## Crystals that contain lanthanum: volume per atom and formation energy

For 12 crystals that contain lanthanum, volume per atom and formation energy were calculated with PBEsol, using VASP 6.6.1. The results are tabulated below. The mass column is derived from the formula alone.

| crystal | volume per atom (Å³) | formation energy (eV/atom) | mean atomic mass (u) |
|---|---|---|---|
| La3ZnAg2 (P-3m1) | 26.08 | -0.24 | 116.31 |
| LaPd2Pb (P4/mmm) | 21.45 | -0.55 | 139.74 |
| LaLuF6 (P2/m) | 15.57 | -4.10 | 53.48 |
| LaY3N4 (Pm-3m) | 15.30 | -1.70 | 57.71 |
| LaCuTeO (P4/nmm) | 19.61 | -1.94 | 86.51 |
| La4AlAgSn2 (C2/m) | 27.00 | -0.55 | 115.99 |
| LaTi2AgO6 (P4/mmm) | 11.56 | -2.84 | 43.85 |
| LaYSb2Te2 (P4mm) | 28.64 | -1.22 | 121.09 |
| La3ScAl4O12 (Im-3m) | 10.41 | -3.32 | 38.08 |
| RbLaSi4 (C222_1) | 23.16 | -0.21 | 56.12 |
| La3YN (Pm-3m) | 27.10 | -0.55 | 103.93 |
| La6ZnGeC2 (P4/mmm) | 26.39 | -0.20 | 99.55 |

LaYSb2Te2 has the largest volume per atom, 28.64 Å³. La3ScAl4O12 has the smallest, 10.41 Å³. Mean atomic mass and volume per atom tend to rise together: where mean atomic mass is higher, volume per atom is usually larger. The tendency does not hold for LaPd2Pb and La3YN. Despite a higher mean atomic mass (139.74 u against 103.93 u), LaPd2Pb has a smaller volume per atom, 21.45 Å³ against 27.10 Å³. Likewise, LaCuTeO does not follow the tendency when set against RbLaSi4. Its mean atomic mass is higher (86.51 u compared with 56.12 u), and still its volume per atom is smaller (19.61 Å³ compared with 23.16 Å³). Mean volume per atom: 13.86 Å³ for the 3 crystals that contain oxygen, 23.41 Å³ for the rest.

Not all of these crystals are known to be makeable. Some are purely hypothetical, and these calculations cannot tell which can be made.